**Table of minimum direct gap, effective electron mass and volume per atom for crystals of three elements**

The table lists the minimum direct gap, effective electron mass and volume per atom of 10 crystals of three elements, as calculated with r2SCAN+rVV10 in VASP 6.6.1.

| crystal | structure | minimum direct gap (eV) | electron mass (mₑ) | volume per atom (Å³) |
|---|---|---|---|---|
| ScBiO3 | R3c | 3.6 | 0.682 | 13.61 |
| Sc5BN6 | R32 | 2.4 | 1.024 | 12.43 |
| TiCoSb | half-Heusler | 1.9 | 1.986 | 16.61 |
| B3SbN2 | R32 | 1.3 | 0.893 | 14.56 |
| ScBN2 | Pmma | 1.7 | 0.332 | 10.02 |
| MgSc2O4 | I4/mmm | 3.5 | 0.807 | 10.69 |
| MgSn5S6 | P4mm | 0.7 | 1.021 | 24.98 |
| ScB2N3 | Fmm2 | 2.5 | 0.530 | 9.86 |
| TiPt2S6 | P-31m | 1.0 | 1.305 | 19.67 |
| AlBN2 | Pmma | 3.1 | 0.487 | 11.57 |

Crystals with a larger effective electron mass tend to have a larger volume per atom as well. The tendency is not followed by Sc5BN6 and B3SbN2. Although the effective electron mass of Sc5BN6 is larger (1.024 mₑ against 0.893 mₑ), its volume per atom is smaller than that of B3SbN2 (12.43 Å³ against 14.56 Å³). A mean effective electron mass of 0.653 mₑ is found for the 5 crystals that contain boron. The others average 1.160 mₑ.